For this table we took 8 crystals of 5 elements and ran MACE-MPA-0+D3(BJ) calculations in MACE to get their formation energy, density and volume per atom. The mean atomic mass column came from the formulas, not from the calculations.

| crystal | structure | formation energy (eV/atom) | mean atomic mass (u) | density (g/cm³) | volume per atom (Å³) |
|---|---|---|---|---|---|
| Ba2Ca2BiSbS | I4mm | -1.3968 | 103 | 4.87 | 34.9 |
| GaIn3Te2SeS | Cm | -0.4047 | 98 | 5.31 | 30.5 |
| Cd4Hg4TeSe4S3 | Imm2 | -0.3677 | 112 | 6.49 | 28.6 |
| K2Ag2SiGeO6 | C2 | -1.7013 | 41 | 4.53 | 15.0 |
| BaNaZrBiO6 | P4_2/mmc | -2.3792 | 56 | 6.22 | 14.9 |
| BaSrZrSnO6 | Pmm2 | -2.9593 | 53 | 6.11 | 14.4 |
| BaHfTiSnO6 | F-43m | -3.0030 | 58 | 7.17 | 13.4 |
| RbLiTaNbO6 | R3m | -2.6691 | 46 | 5.84 | 13.1 |

For volume per atom, the range ran from 13.1 Å³ for RbLiTaNbO6 up to 34.9 Å³ for Ba2Ca2BiSbS. On the whole, formation energy and volume per atom moved together here. Where the formation energy was higher, the volume per atom was mostly larger. Cd4Hg4TeSe4S3 and Ba2Ca2BiSbS were among the cases that broke the trend. With -0.3677 eV/atom, Cd4Hg4TeSe4S3 had a formation energy that was higher than the -1.3968 eV/atom of Ba2Ca2BiSbS, and still its volume per atom of 28.6 Å³ was smaller than the 34.9 Å³ of Ba2Ca2BiSbS. Averaged over the 3 crystals that contain sulfur, the volume per atom came to 31.3 Å³, and over the rest to 14.2 Å³.